### Density, elastic constant C12 and lattice parameter a across crystals with the Heusler structure that contain germanium

Each of the 10 crystals with the Heusler structure that contain germanium below appears with its density, elastic constant C12 and lattice parameter a. The values come from calculations with SevenNet-l3i5 in SevenNet.

```
crystal,density (g/cm³),C12 (GPa),a (Å)
CdAg2Ge,8.54,82.29,6.78
Co2ReGe,12.44,281.45,5.86
Ni2RuGe,9.52,224.93,5.88
CuPd2Ge,10.10,144.75,6.12
Ru2SiGe,9.44,213.92,5.97
Zr2TiGe,6.38,109.52,4.81
LiPd2Ge,8.60,120.42,6.09
Co2PdGe,9.66,225.12,5.89
ZnAg2Ge,8.27,83.62,6.57
Co2PtGe,12.49,274.03,5.90
```

The elastic constant C12 ranges from 82.29 GPa for CdAg2Ge to 281.45 GPa for Co2ReGe. A higher elastic constant C12 usually goes with a higher density, although the trend is not strict. One exception involves Ni2RuGe and CuPd2Ge. Although Ni2RuGe has the higher elastic constant C12, with 224.93 GPa against 144.75 GPa, its density of 9.52 g/cm³ is lower than that of CuPd2Ge, 10.10 g/cm³. A mean elastic constant C12 of 260.20 GPa characterizes the 3 crystals that contain cobalt, while the remaining crystals average 139.92 GPa.